The table lists the calculated elastic constant C33, Young's modulus, elastic constant C44 and maximum zone-centre phonon frequency without LO shift of 13 crystals that contain lithium, obtained with SevenNet-l3i5 in SevenNet 0.13.0.

| crystal | C33 (GPa) | Young's modulus (GPa) | C44 (GPa) | max. phonon at Γ, no LO shift (cm⁻¹) |
|---|---|---|---|---|
| LiSbTeSe (P3m1) | 39.6 | 30.45 | 9.76 | 224.2 |
| Li2VSe2 (P-4m2) | 47.0 | 33.68 | 12.69 | 371.0 |
| Li4Cd2SnPb (R-3m) | 51.4 | 20.19 | 6.62 | 259.6 |
| Li4Mg2SnPb (R-3m) | 62.6 | 29.66 | 9.69 | 293.7 |
| Li2ZnCdF6 (R3) | 74.7 | 65.88 | 25.16 | 432.1 |
| NaLi2F3 (I4/mmm) | 99.1 | 81.18 | 31.81 | 462.8 |
| CaLi2Mn3O8 (R-3m) | 101.4 | 107.44 | 25.26 | 605.8 |
| NaLi4F5 (I4/mmm) | 102.0 | 88.42 | 38.20 | 522.1 |
| Li2TaNbS6 (R-3) | 105.5 | 77.84 | 39.42 | 429.2 |
| Li2NbVS6 (R-3) | 110.8 | 77.55 | 41.81 | 404.1 |
| LiNbO3 (R-3c) | 224.7 | 202.77 | 87.48 | 834.2 |
| Li2NbBiO6 (P4/m) | 344.5 | 159.76 | 43.33 | 730.8 |
| LiLaTa2O6 (P4/mmm) | 374.9 | 132.76 | 19.26 | 691.3 |

Among these crystals the Young's modulus is highest for LiNbO3 (202.77 GPa) and lowest for Li4Cd2SnPb (20.19 GPa). A higher maximum zone-centre phonon frequency without LO shift tends to go with a higher Young's modulus.

Li4Cd2SnPb departs from this: its maximum zone-centre phonon frequency without LO shift is higher than that of LiSbTeSe (259.6 cm⁻¹ against 224.2 cm⁻¹), yet its Young's modulus is lower (20.19 GPa against 30.45 GPa). The 4 crystals that contain oxygen have a mean Young's modulus of 150.68 GPa, the others one of 56.09 GPa.